# Young's modulus and minimum optical phonon frequency of crystals of four elements

Below, 12 crystals of four elements are listed together with their Young's modulus and minimum optical phonon frequency. All values were obtained from calculations with SevenNet-0 in SevenNet 0.13.0.

| crystal | Young's modulus (GPa) | min. optical phonon at Γ (cm⁻¹) |
|---|---|---|
| HfMoCN (I-4m2) | 241.7 | 69.49 |
| YScAl2N4 (P2/m) | 226.6 | 114.84 |
| ScAl2InO6 (P-3m1) | 221.9 | 107.13 |
| HfNbCo2Si2 (Pmc2_1) | 151.5 | 89.89 |
| Ba2NbInO6 (Amm2) | 132.5 | 71.95 |
| Li2VGaO4 (P2/m) | 113.0 | 123.25 |
| Sr4RuSbO8 (C2/m) | 110.1 | 61.70 |
| YInCd2O5 (P6_3/mmc) | 88.9 | 23.68 |
| Ni7PtSiGe7 (Cm) | 81.4 | 42.08 |
| LaScCu2O4 (C2/m) | 74.5 | 66.45 |
| ZrSi5Ge3C3 (P3m1) | 73.7 | 32.77 |
| Na2CuGe2O6 (P2_1/c) | 44.9 | 35.82 |

Values of Young's modulus extend from 44.9 GPa, calculated for Na2CuGe2O6, up to 241.7 GPa, calculated for HfMoCN. A higher Young's modulus is in general accompanied by a higher minimum optical phonon frequency.

An exception is formed by HfMoCN and Li2VGaO4: HfMoCN has the higher Young's modulus (241.7 GPa against 113.0 GPa), yet its minimum optical phonon frequency is lower (69.49 cm⁻¹ against 123.25 cm⁻¹). A mean Young's modulus of 66.7 GPa is found for the 3 crystals that contain germanium. The others average 151.2 GPa.